### Poisson's ratios of crystals of three elements

For 7 crystals of three elements, the table gives the Poisson's ratios. These are calculated values, obtained with MACE-MPA-0 in MACE. Unlike the other columns, the mean atomic mass needs no calculation of this kind, since the formula alone fixes it.

```
crystal   structure  Poisson's ratio  mean atomic mass (u)
Li2MgHg      P4/mmm           0.2972                  59.7
Li2MgPb     Heusler           0.2653                  61.3
MgCu3O4        P3m1           0.4203                  34.9
TiSiO4       I4_1md           0.2582                  23.3
TlAgTe       P4/nmm           0.4142                 146.6
Zr2HfN3      I4/mmm           0.2880                  67.2
Ga2InSb3         R3           0.2820                 103.3
```

The Poisson's ratio ranges from 0.2582 for TiSiO4 up to 0.4203 for MgCu3O4. If we sort the crystals by Poisson's ratio, their mean atomic mass follows no clear pattern. A similar Poisson's ratio does not guarantee a similar mean atomic mass. MgCu3O4 has 0.4203 and TlAgTe has 0.4142, but their mean atomic masses are 34.9 u and 146.6 u.